For this exercise we computed the effective electron mass and band gap of 9 crystals that contain carbon with mBJ, using VASP 6.6.1, and collected the results in the following table. Before these calculations, all structures were relaxed with a different method, r2SCAN.

```
crystal,structure,electron mass (mₑ),band gap (eV)
SnH5CI3N2,Amm2,0.254,1.180
Si7SnC8,F-43m,0.360,2.172
NaLiB2C2,P-6m2,0.422,2.001
NaLiB2C2,P-3m1,0.567,2.108
ZnCS3,R-3c,0.575,1.420
Si2CO6,C2,0.598,8.759
Si3CO8,P1,0.729,9.158
ZnCO3,R-3c,0.886,6.108
CaMnC2O6,R-3,2.125,4.435
```

- As for the effective electron mass, the two ends of the range are marked by CaMnC2O6 with 2.125 mₑ and by SnH5CI3N2 with 0.254 mₑ.
- As a rule, though not without exceptions, the crystals whose effective electron mass is larger are also those whose band gap is larger.
- You can see an exception in ZnCS3 and Si7SnC8: ZnCS3 has the larger effective electron mass of the two, 0.575 mₑ compared with 0.360 mₑ, and still its band gap (1.420 eV) is smaller than that of Si7SnC8 (2.172 eV).

These results do not establish that every crystal listed can be made, and some of them exist only on paper.